# Mean nearest-neighbour distance, density and lattice parameter c across crystals with the hcp structure

Below are 13 crystals with the hcp structure. For each one, the table shows the mean nearest-neighbour distance, density and lattice parameter c that come out of our SevenNet-l3i5 calculations in SevenNet 0.13.0.

```
crystal  mean nearest-neighbour distance (Å)  density (g/cm³)  c (Å)
Os                                     2.694           22.006   4.34
Pt                                     2.790           20.515   4.69
Au                                     2.910           17.991   4.96
Tl                                     3.529           10.860   5.75
Pb                                     3.546           10.749   5.88
Lu                                     3.421            9.835   5.50
Co                                     2.466            9.053   4.00
Fe                                     2.416            9.025   3.91
Sb                                     3.377            7.374   5.55
V                                      2.605            6.094   4.72
Al                                     2.826            2.718   4.77
Sr                                     4.257            2.647   7.00
Li                                     3.045            0.574   4.96
```

When the lattice parameter c goes up, the mean nearest-neighbour distance mostly goes up with it. Compare Sb with Lu. With 5.55 Å against 5.50 Å, Sb has the larger lattice parameter c, yet its mean nearest-neighbour distance of 3.377 Å comes out smaller than the 3.421 Å we find for Lu.